This page collects the minimum direct gaps of 18 crystals that contain indium, as calculated with HSE06 in VASP. Structures were not relaxed in these runs but taken from a prior relaxation with PBE. Unlike the other columns, the mean atomic mass comes straight from the formula rather than from the calculations. These results say nothing about whether every crystal here can actually be made. Some are known only from calculations.

| crystal | mean atomic mass (u) | minimum direct gap (eV) |
|---|---|---|
| Sc8GaInN10 (P-1) | 34.2 | 2.2 |
| Sc2AlIn2BN6 (Cm) | 36.8 | 2.5 |
| AlInO3 (R-3c) | 38.0 | 3.6 |
| AlInO3 (C2/m) | 38.0 | 4.2 |
| ScInO3 (R3c) | 41.6 | 4.2 |
| NaInS2 (R-3m) | 50.5 | 3.0 |
| InCuO2 (P6_3/mmc) | 52.6 | 2.4 |
| InFe2BiO6 (R3) | 53.1 | 2.8 |
| Sr2In2O5 (Ima2) | 53.9 | 2.2 |
| Y2InN3 (Immm) | 55.8 | 2.6 |
| GaIn5N6 (P3m1) | 60.7 | 0.7 |
| AlIn2SbP2 (I-4m2) | 73.4 | 1.0 |
| AlInSbP (Pmm2) | 73.6 | 0.8 |
| In2AsP (Cm) | 83.9 | 0.6 |
| InCuSe2 (P-4m2) | 84.1 | 0.6 |
| Cs2InCuBr6 (Fm-3m) | 92.4 | 0.4 |
| GaInSbAs (R3m) | 95.3 | 0.2 |
| AlIn4Sb5 (I-4) | 109.5 | 0.4 |

There is a general tendency here: where the minimum direct gap is larger, the mean atomic mass is usually lower. One exception is NaInS2 against Sc8GaInN10: NaInS2 has the larger minimum direct gap (3.0 eV against 2.2 eV), yet its mean atomic mass is higher, at 50.5 u compared with 34.2 u.